Table of calculated minimum direct gaps: crystals of two elements

We calculate the minimum direct gaps of 12 crystals of two elements with LAK, using VASP, and collect the values in the table below. The crystal structures come from a prior relaxation with PBEsol. The mean atomic mass in the table follows from the formula and is not a calculated result.

| crystal | structure | mean atomic mass (u) | minimum direct gap (eV) |
|---|---|---|---|
| CaH2 | Pnma | 14.0 | 4.5 |
| SiC3 | P3m1 | 16.0 | 3.5 |
| MgF2 | rutile | 20.8 | 7.9 |
| Mg3P2 | P-3m1 | 27.0 | 3.0 |
| Cr2O3 | R-3c | 30.4 | 2.9 |
| ZnO | P6_3mc | 40.7 | 1.4 |
| Si5Sn | Imm2 | 43.2 | 1.1 |
| Mg3As2 | Pn-3m | 44.6 | 1.7 |
| BeTe | wurtzite | 68.3 | 3.3 |
| WS3 | P4/ncc | 70.0 | 1.2 |
| SnSe | rock salt | 98.8 | 0.4 |
| PtS | P4_2/mmc | 113.6 | 1.0 |

A higher mean atomic mass tends to go with a smaller minimum direct gap in this table. The tendency does not hold between BeTe and ZnO: the mean atomic mass is 68.3 u for BeTe and 40.7 u for ZnO, but the minimum direct gap is 3.3 eV for BeTe and 1.4 eV for ZnO, so BeTe has the larger minimum direct gap. The 3 crystals that contain magnesium have a mean minimum direct gap of 4.2 eV, the others a mean of 2.1 eV. The minimum direct gap ranges from 0.4 eV for SnSe to 7.9 eV for MgF2.